The mean nearest-neighbour distance, formation energy and density of states near the Fermi level reported here for 13 crystals of two elements are calculated values. I obtained them with PBEsol, as implemented in GPAW, and list them in the table. The mean atomic mass column requires no calculation, as it is determined by the formula of each crystal.

| crystal | mean nearest-neighbour distance (Å) | formation energy (eV/atom) | DOS within 0.2 eV of the Fermi level (states/eV per atom) | mean atomic mass (u) |
|---|---|---|---|---|
| WB2 (P6_3/mmc) | 1.95 | −0.397 | 0.122 | 68.49 |
| Ni3Ir (Pmm2) | 2.51 | 0.052 | 1.715 | 92.07 |
| V3Si (Fm-3m) | 2.54 | −0.342 | 1.241 | 45.23 |
| Pt2Ge3 (P-3m1) | 2.56 | −0.257 | 0.480 | 121.61 |
| CoW (Pmma) | 2.57 | 0.013 | 0.843 | 121.39 |
| GaRu3 (P6_3/mmc) | 2.64 | 0.062 | 1.423 | 93.23 |
| Li2Ta (Cmmm) | 2.69 | 0.452 | 0.533 | 64.94 |
| CoSn (CsCl type) | 2.69 | 0.086 | 0.999 | 88.82 |
| Ta2Mo3 (C2/m) | 2.70 | −0.102 | 0.544 | 129.95 |
| TaAg (P4/nmm) | 2.78 | 0.254 | 0.826 | 144.41 |
| NaS (rock salt) | 2.80 | −0.292 | 1.792 | 27.52 |
| TiAl (Pmmm) | 2.81 | −0.198 | 0.959 | 37.42 |
| ZnTe (NiAs type) | 2.83 | −0.144 | 0.276 | 96.49 |

Across this set, the mean nearest-neighbour distance does not follow the formation energy in any clear way. At 2.83 Å, the mean nearest-neighbour distance of ZnTe is the largest in the table. The smallest mean nearest-neighbour distance, 1.95 Å, belongs to WB2.